Here we have 9 point defects in crystals that contain hafnium, and the table gives their maximum atomic spin moment, gap between filled and empty levels and defect formation energy as we calculate them with PBEsol in VASP 6.6.1.

| crystal | crystal structure | defect | max. spin moment of an atom (μB) | gap between filled and empty levels (eV) | defect formation energy (eV) |
|---|---|---|---|---|---|
| ZrHfSO3 | Pmm2 | Zr interstitial, cell of 25 atoms | 0.025 | 0.00 | 0.26 |
| Zr3HfO8 | Pmm2 | F interstitial, cell of 25 atoms | 0.082 | 0.00 | 0.70 |
| Cs4ZrHfI12 | R-3m | I vacancy (next to 1 Hf), cell of 35 atoms | 0.225 | 0.00 | 2.51 |
| HfTiCo2Sb2 | R3m | Hf-on-Sb antisite (4-fold site), cell of 24 atoms | 0.148 | 0.00 | 3.05 |
| ZrHf2Si3N8 | P1 | N vacancy (site 1 of 8), cell of 27 atoms | 0.096 | 0.16 | 3.94 |
| Hf2TiVO8 | Pm | O vacancy (site 6 of 8), cell of 23 atoms | 0.954 | 0.20 | 6.39 |
| Ca6HfO8 | Fm-3m | Ca vacancy, cell of 29 atoms | 0.235 | 0.00 | 8.82 |
| ZrHf2TiO8 | P-42m | Hf vacancy, cell of 47 atoms | 0.251 | 0.00 | 16.62 |
| ZrHfSiGeO8 | I-4 | Hf vacancy, cell of 47 atoms | 0.434 | 0.02 | 17.73 |

Maximum atomic spin moment and defect formation energy tend to move together here: a larger maximum atomic spin moment usually comes with a higher defect formation energy. Take the I vacancy in Cs4ZrHfI12 and the N vacancy in ZrHf2Si3N8. The maximum atomic spin moment of the I vacancy in Cs4ZrHfI12 is larger, 0.225 μB against 0.096 μB, but its defect formation energy, 2.51 eV, is lower than that of the N vacancy in ZrHf2Si3N8, 3.94 eV. Now look at the O vacancy in Hf2TiVO8 and the Hf vacancy in ZrHf2TiO8, which give another exception. The maximum atomic spin moment of the O vacancy in Hf2TiVO8 is larger (0.954 μB versus 0.251 μB), but its defect formation energy comes out lower than that of the Hf vacancy in ZrHf2TiO8 (6.39 eV versus 16.62 eV).

We treat all defects as neutral, and we take their energies for atoms exchanged with the pure elements.